## Calculated volume per atom and density for crystals of three elements

The table lists 17 crystals of three elements with their volume per atom and density. We calculated these values with SevenNet-l3i5+D3(BJ), using SevenNet. The calculations do not produce the mean atomic mass. We obtain it from the formula of each crystal.

| crystal | structure | mean atomic mass (u) | volume per atom (Å³) | density (g/cm³) |
|---|---|---|---|---|
| InAlN2 | Pmn2_1 | 42.45 | 12.85 | 5.5 |
| Ba3B2As4 | P2_12_12_1 | 81.48 | 30.61 | 4.4 |
| Na3V6N11 | P4bm | 26.43 | 13.38 | 3.3 |
| Sr6GaN5 | P6_3/mcm | 55.46 | 20.61 | 4.5 |
| Zn7Se2S5 | I-4m2 | 55.42 | 20.41 | 4.5 |
| Al2SeS | R3m | 41.25 | 22.74 | 3.0 |
| BiOF | Pbcm | 81.33 | 14.89 | 9.1 |
| ZnGeN2 | R3m | 41.51 | 11.65 | 5.9 |
| YAlN2 | P3m1 | 35.98 | 14.21 | 4.2 |
| SrMnO3 | C222_1 | 38.11 | 12.07 | 5.2 |
| Sn4SeS7 | Pm | 64.85 | 23.37 | 4.6 |
| Mg5CdTe6 | Cm | 83.29 | 33.28 | 4.2 |
| In2PN | Pmc2_1 | 68.66 | 19.92 | 5.7 |
| HfSeS | C2/m | 96.51 | 23.09 | 6.9 |
| MgZn3O4 | Pmm2 | 35.56 | 12.08 | 4.9 |
| NaHO | Pbcm | 13.33 | 9.59 | 2.3 |
| HgIF | P-4m2 | 115.50 | 28.26 | 6.8 |

Crystals with a larger volume per atom tend to have a higher mean atomic mass. The trend is not strict. Na3V6N11 and ZnGeN2 run against this trend. Na3V6N11 has the larger volume per atom (13.38 Å³ against 11.65 Å³). Yet its mean atomic mass is lower (26.43 u against 41.51 u).

The mean volume per atom is 12.16 Å³ over the 4 crystals that contain oxygen. It is 21.11 Å³ over the remaining crystals. At 33.28 Å³, Mg5CdTe6 shows the largest volume per atom of the set. NaHO shows the smallest, with 9.59 Å³. Al2SeS and HfSeS have nearly the same volume per atom, at 22.74 Å³ and 23.09 Å³. Their mean atomic masses differ clearly, at 41.25 u and 96.51 u.